Density and volume per atom calculated for crystals that contain oxygen

For 6 crystals that contain oxygen, the density and volume per atom are given in the following table. The values were obtained from calculations with revPBE+D4 in GPAW 26.7.0. The mean atomic mass is not calculated in the same way as the other columns. It is obtained from the formula alone.

| crystal | structure | density (g/cm³) | mean atomic mass (u) | volume per atom (Å³) |
|---|---|---|---|---|
| Sr3SnO | Pm-3m | 4.8 | 80 | 27.60 |
| SrO | rock salt | 4.9 | 52 | 17.48 |
| SnO2 | rutile | 6.8 | 50 | 12.22 |
| BaTiO3 | P4mm | 5.9 | 47 | 13.22 |
| CuO | P4_2/mmc | 6.0 | 40 | 11.02 |
| MgO | rock salt | 3.5 | 20 | 9.46 |

The smallest volume per atom in this set, 9.46 Å³, belongs to MgO, and the largest volume per atom, 27.60 Å³, belongs to Sr3SnO. It can be seen that volume per atom and mean atomic mass mostly rise together: the crystals with a larger volume per atom usually have a higher mean atomic mass. An exception to this tendency is formed by BaTiO3 and SnO2. The volume per atom of BaTiO3 is larger (13.22 Å³ against 12.22 Å³), yet its mean atomic mass (47 u) is lower than that of SnO2 (50 u).